## Computed density of states near the Fermi level, change in volume per atom and distance to the site's neighbours for point defects in crystals that contain silicon

The following table holds 7 point defects in crystals that contain silicon together with their density of states near the Fermi level, change in volume per atom and distance to the site's neighbours, all calculated by me with r2SCAN in VASP 6.6.1.

```
crystal      crystal structure                      defect  DOS within 0.4 eV of the Fermi level (states/eV per atom)  change in volume (%)  mean distance to neighbours (Å)
Si                    I4_1/amd  In-doped, cell of 48 atoms                                                      0.351                  1.82                             2.81
Ti3Co3Si2Ge              P-62m                    16.7% Sb                                                      0.678                  2.70                             2.65
Si5Sn3                    P3m1                    8.33% Al                                                      0.133                 -1.27                             2.47
SiGeC                     C2/m                      25% Ga                                                      0.064                  0.35                             2.01
PdPtSi2                 Pmc2_1                    12.5% Zn                                                      0.266                  0.01                             2.66
Hf3Si2                  P4/mbm  Zr-doped, cell of 30 atoms                                                      0.623                  0.26                             2.78
WMoSi4                    Cmme                    12.5% Ge                                                      0.101                  1.58                             2.64
```

The density of states near the Fermi level ranges from 0.064 states/eV per atom for SiGeC with 25% Ga up to 0.678 states/eV per atom for Ti3Co3Si2Ge with 16.7% Sb. In most cases, the crystal with the higher density of states near the Fermi level also has the larger distance to the site's neighbours. Not every pair follows this. For Ti3Co3Si2Ge with 16.7% Sb the density of states near the Fermi level is 0.678 states/eV per atom and for In-doped Si it is 0.351 states/eV per atom, so Ti3Co3Si2Ge with 16.7% Sb has the higher density of states near the Fermi level, yet the distance to the site's neighbours of Ti3Co3Si2Ge with 16.7% Sb, 2.65 Å, is smaller than that of In-doped Si, 2.81 Å.